Calculated change in volume per atom and distance to the site's neighbours for point defects in crystals that contain tungsten

Listed are 11 point defects in crystals that contain tungsten with their change in volume per atom and distance to the site's neighbours, as calculated in GPAW 26.7.0 with LDA.

```
crystal   crystal structure                                            defect  change in volume (%)  mean distance to neighbours (Å)
WMoC2                 P-3m1                                          11.1% In                   1.5                           2.3019
WMoS4                 P-6m2  25% Sc, −0.5% biaxial strain in the (0001) plane                  −1.0                           2.4409
W                       bcc                                          3.12% Mo                  −0.1                           2.7090
W2MoSi6                C222                         V-doped, cell of 36 atoms                  −0.5                           2.5606
WS2                     R3m                                          12.5% Sb                   2.3                           2.7199
W2TeSe3                P3m1                                          16.7% Cl                  −0.8                           2.5553
NbWSe2S2               P3m1                                            25% Bi                   2.9                           3.0460
W4Se5S3                P3m1                                            20% Cl                  −0.9                           2.5463
W2Si3Ge                Aem2                                          5.56% Al                   0.4                           2.6386
WMoTe3S                P3m1                                           8.33% I                  −0.2                           2.7226
WMoSi3Ge               P4mm                        Pb-doped, cell of 24 atoms                   5.9                           2.8001
```

In most pairs of crystals, the one with the larger change in volume per atom also had the larger distance to the site's neighbours. Against this tendency, WMoC2 with 11.1% In had a larger change in volume per atom than V-doped W2MoSi6 (1.5 % and −0.5 %) but a smaller distance to the site's neighbours (2.3019 Å and 2.5606 Å).